This table records the calculated density, elastic constant C11 and elastic constant C44 for 11 crystals that contain germanium. All calculations were done with PET-OMat-S in UPET.

| crystal | structure | density (g/cm³) | C11 (GPa) | C44 (GPa) |
|---|---|---|---|---|
| NiIrGe | P6_3/mmc | 13.12 | 24.91 | 1.11 |
| HfTiGe | P4/nmm | 8.96 | 113.50 | 39.64 |
| Fe2GeSn | P-6m2 | 7.72 | 183.11 | 48.41 |
| GdCrGe3 | P6_3/mmc | 7.67 | 178.15 | 40.05 |
| LaCoNiGe2 | I-4m2 | 7.63 | 170.14 | 63.97 |
| CeNi2SiGe | I4mm | 7.40 | 194.75 | 51.38 |
| GePbTeS | R3m | 6.48 | 66.90 | 16.71 |
| Ge5Te3Se2 | R-3m | 5.94 | 84.10 | 47.82 |
| GeB4 | R-3m | 4.02 | 310.58 | 89.44 |
| Si5Ge5C2 | P3m1 | 3.98 | 126.43 | 47.12 |
| Si3Ge2C | P3m1 | 3.77 | 146.02 | 52.93 |

GeB4 gave the highest elastic constant C44 of all the crystals listed (89.44 GPa), and NiIrGe gave the lowest elastic constant C44 (1.11 GPa). On the whole, the elastic constant C11 was higher where the elastic constant C44 was higher, although the tendency was not strict. The tendency did not hold for LaCoNiGe2 and Fe2GeSn. Although the elastic constant C44 of LaCoNiGe2 was higher (63.97 GPa, compared with 48.41 GPa), its elastic constant C11 came out lower (170.14 GPa, compared with 183.11 GPa).